**Computed maximum zone-centre phonon frequency without LO shift and mean nearest-neighbour distance for a set of crystals of three elements**

This step of the workflow collects the maximum zone-centre phonon frequency without LO shift and mean nearest-neighbour distance of 16 crystals of three elements, each calculated with SevenNet-l3i5+D3(BJ) using SevenNet 0.13.0.

| crystal | max. phonon at Γ, no LO shift (cm⁻¹) | mean nearest-neighbour distance (Å) |
|---|---|---|
| Cd2AsCl (R3m) | 217 | 2.600 |
| GePbBr6 (P312) | 217 | 2.580 |
| Cu3AsSe3 (R3c) | 220 | 2.418 |
| GaInTe2 (R3m) | 228 | 2.696 |
| HfSeS (P3m1) | 319 | 2.582 |
| Zn2PBr (P3m1) | 348 | 2.376 |
| Gd2TeO2 (I4/mmm) | 486 | 2.503 |
| Li2SnN2 (P-3m1) | 557 | 2.104 |
| MgCd4O5 (R3m) | 559 | 2.143 |
| ScInO3 (R3m) | 574 | 2.094 |
| CdPdO3 (Cc) | 602 | 2.001 |
| Mg3Zn2O5 (R-3m) | 625 | 2.115 |
| Li2BiF5 (I4/m) | 684 | 1.960 |
| BiSbO4 (Cmmm) | 688 | 2.060 |
| ScBiO4 (I-4) | 765 | 1.991 |
| GeCO4 (F-43m) | 1181 | 1.433 |

The mean nearest-neighbour distance mostly runs against the maximum zone-centre phonon frequency without LO shift, so that a higher maximum zone-centre phonon frequency without LO shift tends to come with a smaller mean nearest-neighbour distance. One exception is GaInTe2 compared with GePbBr6: its maximum zone-centre phonon frequency without LO shift is higher, 228 cm⁻¹ against 217 cm⁻¹, but its mean nearest-neighbour distance of 2.696 Å is larger than the 2.580 Å of GePbBr6. Looking at the mean nearest-neighbour distance column, GaInTe2 comes out on top with 2.696 Å and GeCO4 at the bottom with 1.433 Å.